### The minimum direct gaps of crystals that contain calcium

The following table lists 10 crystals that contain calcium together with their minimum direct gaps, values that were obtained from HSEsol calculations carried out in the unnamed plane-wave code. The calculations start from crystal structures that had already been relaxed with PBE. Unlike the other columns, the mean atomic mass is not calculated but simply follows from the formula of each crystal.

| crystal | mean atomic mass (u) | minimum direct gap (eV) |
|---|---|---|
| CaSnB2O6 (R-3) | 28 | 5.7 |
| NaCaAsO4 (Pnma) | 29 | 5.4 |
| CaClF (P4/nmm) | 32 | 7.2 |
| CsCaLiF4 (P4/mmm) | 37 | 6.3 |
| Ca2TaAlO6 (P4/mmm) | 38 | 3.6 |
| Ca2ScTaO6 (P4/mmm) | 40 | 3.4 |
| Ca2TiPbO6 (P4/mmm) | 43 | 2.6 |
| Ca2ZrHfO6 (P4/mmm) | 45 | 5.3 |
| Ca3SiSe (P3m1) | 45 | 1.4 |
| Ca2BiBr (P-6m2) | 92 | 0.3 |

The largest minimum direct gap in the table is found for CaClF, namely 7.2 eV, and the smallest for Ca2BiBr, namely 0.3 eV. Broadly speaking, the minimum direct gap falls as the mean atomic mass rises in this set, so that crystals with a higher mean atomic mass mostly show a smaller minimum direct gap. An exception can be seen in CaClF compared with CaSnB2O6, since CaClF has a higher mean atomic mass (32 u as opposed to 28 u) but a larger minimum direct gap (7.2 eV as opposed to 5.7 eV). A further exception is found for CsCaLiF4 and NaCaAsO4. Of the two, CsCaLiF4 has the higher mean atomic mass (37 u against 29 u), yet its minimum direct gap of 6.3 eV is larger than the 5.4 eV of NaCaAsO4.